**Crystals that contain vanadium compared by density of states near the Fermi level and Fermi velocity**

Below are r2SCAN+rVV10 values of density of states near the Fermi level and Fermi velocity for 15 crystals that contain vanadium, obtained with VASP 6.6.1. Before these calculations, each structure was relaxed with PBEsol. The mean atomic mass requires no calculation beyond the formula.

| crystal | structure | DOS within 0.2 eV of the Fermi level (states/eV per atom) | mean atomic mass (u) | mean Fermi velocity (×10⁵ m/s) |
|---|---|---|---|---|
| TiVCN | P4/mmm | 0.52 | 31.2 | 5.01 |
| TiVCN | R3m | 0.40 | 31.2 | 4.51 |
| NbVC2 | R-3m | 0.41 | 42.0 | 5.02 |
| VMoC2 | R-3m | 0.53 | 42.7 | 5.49 |
| VMoN2 | Pmm2 | 0.45 | 43.7 | 3.90 |
| VNi2 | Immm | 0.81 | 56.1 | 3.65 |
| VGeSnC | P3m1 | 0.57 | 63.6 | 3.37 |
| TaVN2 | P4/mmm | 0.70 | 65.0 | 4.86 |
| VWCN | R3m | 0.42 | 65.2 | 4.72 |
| VWN2 | P-6m2 | 0.47 | 65.7 | 4.59 |
| VPd2 | Immm | 0.78 | 87.9 | 4.27 |
| VZn2Au | P4/mmm | 0.53 | 94.7 | 4.27 |
| Nb2VRe | P2/m | 0.74 | 105.7 | 5.17 |
| TaV | R-3m | 1.64 | 115.9 | 3.80 |
| VPt2 | Immm | 0.63 | 147.0 | 5.02 |

- Extremes of Fermi velocity: VMoC2 at 5.49 ×10⁵ m/s and VGeSnC at 3.37 ×10⁵ m/s.
- No clear trend links the density of states near the Fermi level to the Fermi velocity for these crystals.
- With only one element changing down its group, the Fermi velocity climbs throughout: VNi2 3.65 ×10⁵ m/s, VPd2 4.27 ×10⁵ m/s, VPt2 5.02 ×10⁵ m/s.